# Computed mean nearest-neighbour distance and density of crystals of space group Cm that contain tin

Below you will find 7 crystals of space group Cm that contain tin with their mean nearest-neighbour distance and density, all of them computed with PBE in SIESTA 5.4.2.

| crystal | mean nearest-neighbour distance (Å) | density (g/cm³) |
|---|---|---|
| Si2GeSn | 2.47 | 4.080 |
| Si8GeSn2Pb | 2.46 | 4.116 |
| Si3GeSn2 | 2.49 | 4.173 |
| Si6GeSn5 | 2.49 | 4.252 |
| Si3Ge2Sn3 | 2.56 | 4.443 |
| Si8GeSnPb2 | 2.47 | 4.536 |
| Ti3Ge3SnC | 2.29 | 5.944 |

The density ranges from 4.080 g/cm³ for Si2GeSn to 5.944 g/cm³ for Ti3Ge3SnC. In this table, the density and the mean nearest-neighbour distance are not related in any clear way. With PBE, the volumes tend to come out a little larger than measured ones, which makes the densities slightly too low.